**Computed net spin moments per atom for a set of crystals of four elements**

We calculate the net spin moments per atom of 7 crystals of four elements with r2SCAN, using VASP, and collect the results in the table below. Before these calculations, another method, PBE+U, relaxed the structures. You do not need a calculation for the mean atomic mass, since the formula already gives it.

```
crystal      structure  mean atomic mass (u)  net moment per atom (μB)
V4Mn2Ni3O18        P-1                    29                     0.370
Ba2NiTeO6         R-3m                    56                     0.000
La3CrAl5O14         C2                    36                     0.087
LiNiPtF6        P4_2nm                    42                     0.112
BaNaCo2F7         Imma                    37                     0.002
LiZnCoF6        P4_2nm                    27                     0.445
K4ZnCo3F12        Cmmm                    31                     0.151
```

As the mean atomic mass rises, the net spin moment per atom tends to fall. The tendency breaks for LiNiPtF6 and La3CrAl5O14. With 42 u against 36 u, the mean atomic mass of LiNiPtF6 is higher, yet its net spin moment per atom (0.112 μB) is larger than that of La3CrAl5O14 (0.087 μB). Of all entries, LiZnCoF6 shows the largest net spin moment per atom (0.445 μB) and Ba2NiTeO6 the smallest (0.000 μB).